The following table gives the mean nearest-neighbour distance and elastic constant C12 for 10 crystals of space group Fd-3m. The values are results of PET-OMat-S calculations run in UPET.

```json
[
  {"crystal": "KBO2", "mean nearest-neighbour distance (Å)": 1.844, "C12 (GPa)": 102.8},
  {"crystal": "Al2Si2O7", "mean nearest-neighbour distance (Å)": 1.817, "C12 (GPa)": 96.3},
  {"crystal": "CsOs2S6", "mean nearest-neighbour distance (Å)": 2.489, "C12 (GPa)": 43.4},
  {"crystal": "Mn3S4", "mean nearest-neighbour distance (Å)": 2.384, "C12 (GPa)": 16.2},
  {"crystal": "RbOs2S6", "mean nearest-neighbour distance (Å)": 2.483, "C12 (GPa)": 38.4},
  {"crystal": "Mn2Re2O7", "mean nearest-neighbour distance (Å)": 2.019, "C12 (GPa)": 119.0},
  {"crystal": "AlH3", "mean nearest-neighbour distance (Å)": 1.724, "C12 (GPa)": 15.2},
  {"crystal": "Ti2C", "mean nearest-neighbour distance (Å)": 2.109, "C12 (GPa)": 119.4},
  {"crystal": "Si3N4", "mean nearest-neighbour distance (Å)": 1.816, "C12 (GPa)": 190.8},
  {"crystal": "Pd", "mean nearest-neighbour distance (Å)": 2.728, "C12 (GPa)": 121.1}
]
```

The highest elastic constant C12 in the table belongs to Si3N4 (190.8 GPa), whereas the lowest elastic constant C12 is found for AlH3 (15.2 GPa). Knowledge of the elastic constant C12 of a crystal in this table gives little indication of its mean nearest-neighbour distance. The 3 crystals that contain sulfur have a mean elastic constant C12 of 32.7 GPa, compared with 109.2 GPa for the remaining ones. With an elastic constant C12 of 119.4 GPa, Ti2C is nearly matched by Pd (121.1 GPa) in this respect, yet the mean nearest-neighbour distance differs markedly, being 2.109 Å for Ti2C and 2.728 Å for Pd.